For 6 films with (001) faces, work function and density of states near the Fermi level were computed at the r2SCAN+rVV10 level with VASP, as listed below. The crystal structures had been relaxed with PBEsol before these calculations.

```
crystal,crystal structure,film,work function (eV),DOS within 0.2 eV of the Fermi level (states/eV per atom)
Ta3Si5Ge(001),–,"13 Å, Si at the surface",4.3,0.604
Cr5Se4O6(001),–,"7 Å, Se at the surface",5.1,0.411
Pt2SiGe(001),–,"7 Å, Ge at the surface",4.9,0.335
TiSiGe(001),C2/c,6.5 Å,4.0,0.886
AuSb2(001),Pa-3,6.7 Å,4.7,0.583
TiGe2(001),Fddd,6.5 Å,4.2,0.971
```

Of all entries, TiGe2(001) reaches the highest density of states near the Fermi level (0.971 states/eV per atom), while Pt2SiGe(001) has the lowest (0.335 states/eV per atom). Where the work function is larger, the density of states near the Fermi level is usually lower. Cr5Se4O6(001) and Pt2SiGe(001) go against this: Cr5Se4O6(001) has the larger work function (5.1 eV against 4.9 eV), yet its density of states near the Fermi level is higher, 0.411 states/eV per atom against 0.335 states/eV per atom.